Comparison of point defects in crystals that contain germanium by calculated maximum shift of a host atom, defect formation energy and outward shift of the neighbours

The table collects the calculated maximum shift of a host atom, defect formation energy and outward shift of the neighbours of 10 point defects in crystals that contain germanium, obtained with SevenNet-0 as implemented in SevenNet.

| crystal | crystal structure | defect | max. shift of a host atom (Å) | defect formation energy (eV) | mean outward shift of neighbours (Å) |
|---|---|---|---|---|---|
| Si2Ge3C | P3m1 | Si-on-Ge antisite (next to 1 C), cell of 54 atoms | 0.1 | −0.4 | −0.077 |
| Ge3Sn | P6_3mc | Ge-on-Sn antisite, cell of 32 atoms | 0.1 | −0.1 | −0.124 |
| Ge7Pb | P3m1 | Pb vacancy, cell of 31 atoms | 0.8 | 0.6 | −0.601 |
| GeSn | P-3m1 | Ge vacancy (next to 1 Ge and 3 Sn), cell of 31 atoms | 0.4 | 0.7 | −0.383 |
| Si5Ge7 | Cm | Si vacancy (site 1 of 5), cell of 35 atoms | 0.3 | 1.4 | −0.274 |
| Si3Ge | R3m | Si vacancy (next to 1 Ge and 3 Si), cell of 27 atoms | 0.3 | 2.1 | −0.180 |
| Si2GeN4 | Imma | Si-on-N antisite (next to 1 Ge and 3 Si), cell of 28 atoms | 0.5 | 6.8 | 0.231 |
| Si3Ge3N8 | C2 | Ge vacancy (site 1 of 2), cell of 27 atoms | 0.1 | 8.3 | 0.013 |
| ZrHfGe2O8 | P422 | Ge vacancy, cell of 23 atoms | 0.2 | 10.6 | 0.178 |
| Y2SiGeO7 | Cm | Y vacancy, cell of 32 atoms | 0.8 | 14.1 | 0.399 |

The defect formation energy is highest for the Y vacancy in Y2SiGeO7 (14.1 eV) and lowest for the Si-on-Ge antisite in Si2Ge3C (−0.4 eV). Crystals with a larger outward shift of the neighbours tend to have a higher defect formation energy as well. Counter to the trend, the Si-on-Ge antisite in Si2Ge3C shows a defect formation energy of −0.4 eV, which is lower than the 0.7 eV found for the Ge vacancy in GeSn, even though the Si-on-Ge antisite in Si2Ge3C has the larger outward shift of the neighbours (−0.077 Å against −0.383 Å).

The defects are treated as neutral, and their energies refer to atoms exchanged with the pure elements.